**Formation energy and Fermi velocity of crystals of space group Immm**

ABINIT 10.8.3 was used to calculate the formation energy and Fermi velocity of 8 crystals of space group Immm with PBEsol, and the results were entered in the table. The mean atomic mass was not a calculated result. It followed directly from the chemical formula.

```
crystal	formation energy (eV/atom)	mean atomic mass (u)	mean Fermi velocity (×10⁵ m/s)
TiVSi2	-0.4962	39	4.1
TiTaSi2	-0.4795	71	5.5
ZrTaSi2	-0.4529	82	6.2
HfTaSi2	-0.4224	104	6.5
ZrVSi2	-0.4108	50	4.6
NbVSi2	-0.3685	50	5.3
TaNbSi2	-0.3525	83	7.5
TaVSi2	-0.3238	72	5.5
```

Of the crystals listed, TaNbSi2 had the highest Fermi velocity, 7.5 ×10⁵ m/s, and TiVSi2 had the lowest Fermi velocity, 4.1 ×10⁵ m/s. Crystals with a higher mean atomic mass tended to have a higher Fermi velocity as well. Compared with TaNbSi2, HfTaSi2 had a higher mean atomic mass, 104 u against 83 u, but a lower Fermi velocity, 6.5 ×10⁵ m/s against 7.5 ×10⁵ m/s, contrary to the tendency. In the series TiTaSi2 5.5 ×10⁵ m/s, ZrTaSi2 6.2 ×10⁵ m/s, HfTaSi2 6.5 ×10⁵ m/s, each replacement by the next element down the same group raised the Fermi velocity.